### Computed elastic constant C13, Young's modulus, minimum optical phonon frequency and elastic constant C44 for a set of crystals that contain lithium

For 8 crystals that contain lithium, the elastic constant C13, Young's modulus, minimum optical phonon frequency and elastic constant C44 were calculated with PET-MAD-S 1.6. The program used was UPET. The table below shows the results.

| crystal | structure | C13 (GPa) | Young's modulus (GPa) | min. optical phonon at Γ (cm⁻¹) | C44 (GPa) |
|---|---|---|---|---|---|
| Na2Li3F5 | I4/mmm | 30.22 | 82 | −78 | 21 |
| LiCuH2 | P4/mmm | 55.16 | 120 | −66 | 66 |
| Li4BrN | R-3m | 13.05 | 70 | 117 | 26 |
| BaSrLi2Br6 | P4/mmm | 18.99 | 47 | −56 | 18 |
| Li2AlGaTe4 | I-4 | 23.71 | 37 | 49 | 20 |
| Li2Be2SbAs | P-6m2 | 9.66 | 72 | 59 | 14 |
| LiY6Al | P-6m2 | 19.77 | 40 | −48 | 10 |
| LiMgC12 | P6/mmm | −9.63 | 228 | 106 | 14 |

The table shows a tendency for the minimum optical phonon frequency to decrease as the elastic constant C13 increases. Some crystals do not fit this tendency. The tendency does not hold for Li2AlGaTe4 and BaSrLi2Br6. For Li2AlGaTe4, the elastic constant C13 is 23.71 GPa and the minimum optical phonon frequency is 49 cm⁻¹. For BaSrLi2Br6, they are 18.99 GPa and −56 cm⁻¹. So Li2AlGaTe4 has the higher elastic constant C13 but the higher minimum optical phonon frequency.

Negative values in the phonon table are the usual way of writing imaginary frequencies. Their presence means the structure, as given, is not a stable one. This type of calculation does not establish that all of these crystals can be made, and some of them have never existed outside calculations.